This table holds the calculated volume per atom, density and Debye temperature of 17 crystals of space group P3m1. The calculations were done in UPET at the PET-OMat-S level. No calculation is involved in the mean atomic mass. It is fixed by the formula.

| crystal | mean atomic mass (u) | volume per atom (Å³) | density (g/cm³) | elastic Debye temperature (K) |
|---|---|---|---|---|
| AlBPN | 21 | 11.649 | 2.95 | 858 |
| Al5GaAs3N3 | 39 | 16.311 | 4.00 | 440 |
| Al4Ga2SbAs5 | 62 | 24.696 | 4.17 | 331 |
| Be3Cd3TeS5 | 54 | 21.265 | 4.24 | 248 |
| Ga4In2As3P3 | 69 | 24.171 | 4.73 | 306 |
| Ga2InAs3 | 80 | 25.778 | 5.14 | 276 |
| MoSiC2 | 37 | 11.578 | 5.31 | 503 |
| AlIn2Sb2N | 86 | 26.741 | 5.32 | 184 |
| VMoC2 | 43 | 9.883 | 7.18 | 780 |
| HfSiC2 | 58 | 13.305 | 7.20 | 383 |
| Hg3TeS2 | 132 | 30.173 | 7.28 | 141 |
| Co2Ni6Si3Ge | 52 | 11.090 | 7.82 | 400 |
| HfCrN2 | 65 | 12.758 | 8.41 | 340 |
| Zr4Ta2CN5 | 67 | 12.235 | 9.15 | 509 |
| CoNi3Cu8Ag4 | 73 | 13.157 | 9.27 | 320 |
| TiTaNbN3 | 61 | 10.499 | 9.59 | 506 |
| InCuAuBi | 146 | 22.600 | 10.73 | 154 |

Looking at the Debye temperature column, the values range from 141 K for Hg3TeS2 up to 858 K for AlBPN. The Debye temperature and the volume per atom tend to move in opposite directions: where the Debye temperature is higher, the volume per atom is usually smaller. This does not hold for AlBPN and TiTaNbN3. The Debye temperature of AlBPN is higher (858 K against 506 K), but its volume per atom of 11.649 Å³ is larger than the 10.499 Å³ of TiTaNbN3. If you take only the 4 crystals that contain indium, the mean Debye temperature is 230 K, compared with 443 K for the rest.